### Films that contain zinc: minimum direct gap and surface energy

The table lists minimum direct gap and surface energy for 15 films that contain zinc. All values were calculated with PBEsol in the unnamed plane-wave code.

\begin{tabular}{lrrrr}
\hline
crystal & crystal structure & film & minimum direct gap (eV) & surface energy (J/m²) \\
\hline
MgZn2N2(10-11) & P-3m1 & 7.7 Å & 0.4 & 1.10 \\
ZnCd4Te4Se(100) & I-4m2 & 9.0 Å & 1.3 & 0.28 \\
Zn5Te2S3(100) & C2 & 8.9 Å & 1.3 & 0.74 \\
MgZn4O5(110) & I4/mmm & 6.4 Å & 1.7 & 0.80 \\
ZnHg3Te2Se2(010) & Cm & 6.6 Å & 0.9 & 0.22 \\
ZnGeO3(10-11) & R-3 & 16.5 Å & 1.7 & 1.44 \\
Ba2ZnAsN(010) & P2\_1/m & 4.1 Å & 0.9 & 0.55 \\
Zn2Cd2HgS5(11-20) & R3m & 8.0 Å & 1.7 & 0.33 \\
K4ZnP2(11-20) & R-3m & 5.6 Å & 0.6 & 0.26 \\
Zn2CdTe3(100) & I-4m2 & 4.4 Å & 2.0 & 0.26 \\
ZnMoO4(110) & P2/c & 7.2 Å & 2.6 & 0.60 \\
ScZn2Te3H(11-20) & P-6m2 & 5.8 Å & 0.8 & 0.37 \\
ZnSnSbAs(11-20) & R3m & 10.6 Å & 0.4 & 0.54 \\
Mg2Zn3Te5(010) & R3m & 6.6 Å & 2.1 & 0.33 \\
Ba3ZnN2O(110) & P4/mmm & 14.4 Å & 0.3 & 0.39 \\
\hline
\end{tabular}

For minimum direct gap, ZnMoO4(110) leads with 2.6 eV. Ba3ZnN2O(110) comes last with 0.3 eV. Knowing the minimum direct gap of a crystal here says little about its surface energy. The 3 crystals that contain nitrogen have a mean minimum direct gap of 0.5 eV. The others average 1.4 eV.